# Density, volume per atom and band gap for a set of crystals that contain bromine

The table lists the density, volume per atom and band gap of 9 crystals that contain bromine, calculated with PBE in VASP 6.6.1. The mean atomic mass requires no calculation beyond the formula, so it is not a computed result.

```json
[
  {"crystal": "TiBrCl", "structure": "P4/nmm", "density (g/cm³)": 4.0, "mean atomic mass (u)": 54, "volume per atom (Å³)": 22.6, "band gap (eV)": 0.9},
  {"crystal": "Zn4CBr4", "structure": "I4/mmm", "density (g/cm³)": 5.8, "mean atomic mass (u)": 66, "volume per atom (Å³)": 18.9, "band gap (eV)": 0.0},
  {"crystal": "ZrRuPBr", "structure": "Pmm2", "density (g/cm³)": 5.4, "mean atomic mass (u)": 76, "volume per atom (Å³)": 23.3, "band gap (eV)": 0.0},
  {"crystal": "RbKBrNO8", "structure": "I-4m2", "density (g/cm³)": 2.8, "mean atomic mass (u)": 29, "volume per atom (Å³)": 17.4, "band gap (eV)": 0.0},
  {"crystal": "In4Tl4IBr4Cl3", "structure": "I4mm", "density (g/cm³)": 5.7, "mean atomic mass (u)": 114, "volume per atom (Å³)": 33.2, "band gap (eV)": 1.7},
  {"crystal": "KAs4BrO6", "structure": "P6/mmm", "density (g/cm³)": 3.7, "mean atomic mass (u)": 43, "volume per atom (Å³)": 19.2, "band gap (eV)": 2.7},
  {"crystal": "TiBr2", "structure": "fluorite", "density (g/cm³)": 4.6, "mean atomic mass (u)": 69, "volume per atom (Å³)": 24.7, "band gap (eV)": 0.9},
  {"crystal": "Nb3As3IBr2", "structure": "Cm", "density (g/cm³)": 6.1, "mean atomic mass (u)": 88, "volume per atom (Å³)": 23.9, "band gap (eV)": 0.0},
  {"crystal": "InTlIBr", "structure": "P4mm", "density (g/cm³)": 6.0, "mean atomic mass (u)": 132, "volume per atom (Å³)": 36.3, "band gap (eV)": 1.6}
]
```

The largest volume per atom in the table belongs to InTlIBr (36.3 Å³), the smallest to RbKBrNO8 (17.4 Å³). There is a tendency for a larger volume per atom to go with a higher mean atomic mass. The trend does not hold everywhere. Compared with Zn4CBr4, TiBrCl has a larger volume per atom (22.6 Å³ against 18.9 Å³), but its mean atomic mass is lower (54 u against 66 u).